A table of electron affinity and minimum direct gap for films with (110) faces that contain iodine

We calculated the electron affinity and minimum direct gap of 10 films with (110) faces that contain iodine with PBEsol in VASP, and the results are listed below.

```
crystal	crystal structure	film	electron affinity (eV)	minimum direct gap (eV)
Cs2SnI4Br2(110)	Imm2	19.8 Å	5.23	0.43
Cu5I2Cl3(110)	–	9 Å, I at the surface	3.79	0.81
Ag3IBr2(110)	I4/mmm	11.6 Å	4.35	1.50
Li3Ag2I5(110)	–	10 Å, Ag at the surface	4.17	1.70
Sn2IF3(110)	Cmcm	8.1 Å	2.82	2.71
RbI(110)	CsCl type	9.2 Å	1.80	3.12
Na3Li2I5(110)	–	11 Å, Li at the surface	2.77	3.16
Rb2Na3I5(110)	–	11 Å, Rb at the surface	1.20	3.22
Rb2IBr(110)	P4/mmm	7.1 Å	1.66	4.11
RbKIBr(110)	P4/mmm	6.9 Å	1.68	4.13
```

No crystal here goes above the electron affinity of Cs2SnI4Br2(110), which is 5.23 eV, or below that of Rb2Na3I5(110), which is 1.20 eV. As a rule of thumb, the minimum direct gap tends to be smaller where the electron affinity is larger. There are exceptions. Not all crystals follow this pattern. The electron affinity is larger for RbKIBr(110) (1.68 eV) than for Rb2Na3I5(110) (1.20 eV), whereas the minimum direct gap of RbKIBr(110) (4.13 eV) is larger than that of Rb2Na3I5(110) (3.22 eV). The mean electron affinity is 1.58 eV among the 4 crystals that contain rubidium, compared with 3.85 eV among the rest.